Results for crystals that contain phosphorus: effective hole mass, density, volume per atom and effective electron mass

Scope: 15 crystals that contain phosphorus. Quantities: effective hole mass, density, volume per atom and effective electron mass. Method: WC, run in GPAW.

| crystal | hole mass (mₑ) | density (g/cm³) | volume per atom (Å³) | electron mass (mₑ) |
|---|---|---|---|---|
| SrPH (R3m) | 0.3 | 3.3 | 20.0 | 0.38 |
| GaAlP2 (P-4m2) | 0.3 | 3.2 | 20.5 | 0.35 |
| Mg3AsP (P3m1) | 0.2 | 2.9 | 20.2 | 0.33 |
| BP (zinc blende) | 0.3 | 3.0 | 11.6 | 0.31 |
| Al4AsP3 (Amm2) | 0.3 | 2.7 | 21.1 | 0.30 |
| GaPSe2S2 (C2) | 0.6 | 3.8 | 23.8 | 0.62 |
| Mg4PI5 (P-62m) | 0.9 | 3.7 | 34.3 | 0.23 |
| Al4As3P (Amm2) | 0.3 | 3.4 | 22.3 | 0.30 |
| Na3P (ReO3 type) | 1.4 | 1.0 | 41.1 | 0.17 |
| Ga2In2AsP3 (Amm2) | 0.1 | 4.7 | 23.5 | 0.05 |
| Cu3P (ReO3 type) | 0.7 | 4.5 | 20.4 | 0.28 |
| BaMg2P2 (P-3m1) | 0.3 | 3.3 | 24.6 | 0.38 |
| BP (wurtzite) | 0.4 | 3.0 | 11.6 | 0.34 |
| Al3AsP2 (P3m1) | 0.3 | 2.8 | 21.3 | 0.32 |
| Ga3As2P (P3m1) | 0.1 | 4.9 | 22.2 | 0.05 |

The data give no clear link between the density and the effective electron mass. Averaged over the 4 crystals that contain gallium, the density is 4.2 g/cm³. Over the remaining crystals it is 3.1 g/cm³. Of all entries, Ga3As2P has the highest density (4.9 g/cm³). The lowest belongs to Na3P (1.0 g/cm³).